Crystals that contain yttrium: formation energy and effective hole mass

This brief covers 10 crystals that contain yttrium. For each, it gives formation energy and effective hole mass. The values come from PBEsol calculations run in VASP 6.6.1.

```
crystal,formation energy (eV/atom),hole mass (mₑ)
YGaCu2O4 (Imm2),-1.8427,3.08
YScSi3N4O3 (Cmm2),-2.1441,1.46
YScGa2N4 (I-4),-1.0390,1.92
YSc2GaN4 (Cmmm),-1.4768,0.34
Y2Al3GaIn2O12 (R3),-2.6444,1.72
LaYBr6 (P-6),-2.1107,0.82
YGaN2 (Cm),-1.0081,0.66
LaYAl2O6 (P2_1/c),-3.1780,1.52
YAl2GaN4 (Cm),-1.1402,1.73
Y2Sc4GaInN8 (Fmm2),-1.4419,0.37
```

In this set, the formation energy does not follow the effective hole mass in any clear way. YGaCu2O4 has the largest effective hole mass in the table: 3.08 mₑ. YSc2GaN4 has the smallest: 0.34 mₑ. Compare Y2Al3GaIn2O12 and YAl2GaN4. Their effective hole masses are 1.72 mₑ and 1.73 mₑ, nearly equal. Their formation energies are -2.6444 eV/atom and -1.1402 eV/atom, clearly apart.